## Computed formation energy and density of states near the Fermi level across crystals that contain silicon

This table collects calculated formation energy and density of states near the Fermi level for 13 crystals that contain silicon, obtained with PBE in VASP.

```
crystal,formation energy (eV/atom),DOS within 0.2 eV of the Fermi level (states/eV per atom)
Si5GeC2 (Cmm2),0.308,0.105
Al3SiB5 (Amm2),0.169,0.183
TaSi3Ge2C2 (Cm),0.098,0.190
Pd3Pt3Si2Ge (P-62m),-0.616,0.195
Ni6SiGeSn (P-6),-0.317,0.293
ZnCu2SiO4 (P-3m1),-0.990,0.328
Si3Sn5C2 (Cm),0.440,0.357
Ni3PtSi4 (R3),-0.366,0.396
Zr2Nb2Si3Ge (Pm),-0.686,0.490
ZrCoRuSi2 (I-4m2),-0.779,0.497
ZrNbSiGe (R3m),-0.462,0.596
MoSi (Cmmm),-0.039,0.758
SiSnSe4 (F-43m),0.229,1.809
```

Of all entries, Si3Sn5C2 has the highest formation energy, 0.440 eV/atom, and ZnCu2SiO4 the lowest, -0.990 eV/atom. Sorting by density of states near the Fermi level gives no clear order in formation energy. The mean formation energy is 0.282 eV/atom among the 3 crystals that contain carbon and -0.386 eV/atom among the others.